## Results for crystals of space group Fm-3m: heat capacity at 300 K, entropy at 298 K and mean nearest-neighbour distance

For each of 12 crystals of space group Fm-3m, the heat capacity at 300 K, entropy at 298 K and mean nearest-neighbour distance were calculated with PBEsol using VASP and are given in the table below.

| crystal | isobaric heat capacity at 300 K (J/(K·mol of atoms)) | entropy at 298 K (J/(K·mol of atoms)) | mean nearest-neighbour distance (Å) |
|---|---|---|---|
| Ca2RuH6 | 12 | 11.99 | 1.8861 |
| Ba2HfTiO6 | 21 | 23.47 | 2.1671 |
| Cr3Mo | 23 | 24.28 | 2.5145 |
| RbKMg2F6 | 22 | 24.95 | 2.1772 |
| VMo3 | 23 | 26.52 | 2.6740 |
| CrMo3 | 24 | 27.44 | 2.6523 |
| NbMo3 | 24 | 28.07 | 2.7377 |
| TaMo3 | 24 | 29.37 | 2.7392 |
| TiTaRh6 | 24 | 30.98 | 2.7039 |
| TaW3 | 24 | 32.81 | 2.7547 |
| Nb3W | 25 | 33.05 | 2.7995 |
| Ta3Mo | 25 | 36.62 | 2.8042 |

The entropy at 298 K is highest for Ta3Mo, at 36.62 J/(K·mol of atoms), and lowest for Ca2RuH6, at 11.99 J/(K·mol of atoms). As a rule, the entropy at 298 K is higher for the crystals whose mean nearest-neighbour distance is larger. Compare Cr3Mo and RbKMg2F6. The mean nearest-neighbour distance is 2.5145 Å for Cr3Mo and 2.1772 Å for RbKMg2F6, and the entropy at 298 K is 24.28 J/(K·mol of atoms) for Cr3Mo and 24.95 J/(K·mol of atoms) for RbKMg2F6. The crystal with the larger mean nearest-neighbour distance thus has the lower entropy at 298 K, against the tendency.